Table of crystals of space group R-3m that contain selenium: maximum zone-centre phonon frequency without LO shift and band gap

The table lists the maximum zone-centre phonon frequency without LO shift and band gap of 13 crystals of space group R-3m that contain selenium. All values were calculated with PBEsol in VASP. It is known that PBEsol usually gives band gaps smaller than those measured.

| crystal | max. phonon at Γ, no LO shift (cm⁻¹) | band gap (eV) |
|---|---|---|
| CdSnSe2 | 144.93 | 0.00 |
| Ge2SeS | 198.38 | 0.00 |
| Bi4Te2Se | 138.89 | 0.00 |
| Sn2TeSe | 127.39 | 0.00 |
| GeSb2Te2Se2 | 175.39 | 0.00 |
| AuIrSe2 | 280.37 | 0.51 |
| YTlSe2 | 197.38 | 0.94 |
| Mg6ZnSe7 | 329.78 | 0.99 |
| CsBiSe2 | 152.17 | 0.99 |
| NaScSe2 | 282.81 | 1.15 |
| NaYbSe2 | 187.18 | 1.76 |
| KYSe2 | 210.98 | 1.78 |
| Cs2CdSe2O6 | 778.72 | 3.74 |

When the crystals are compared, a higher maximum zone-centre phonon frequency without LO shift is usually matched by a larger band gap. Against this tendency, the band gap of Ge2SeS (0.00 eV) is smaller than that of CsBiSe2 (0.99 eV), although Ge2SeS has a higher maximum zone-centre phonon frequency without LO shift (198.38 cm⁻¹ against 152.17 cm⁻¹). AuIrSe2 and NaYbSe2 also go against the tendency. AuIrSe2 has the higher maximum zone-centre phonon frequency without LO shift (280.37 cm⁻¹ against 187.18 cm⁻¹). Yet its band gap is smaller than that of NaYbSe2: 0.51 eV against 1.76 eV. At the top of the range in maximum zone-centre phonon frequency without LO shift stands Cs2CdSe2O6, with 778.72 cm⁻¹. At the bottom stands Sn2TeSe, with 127.39 cm⁻¹.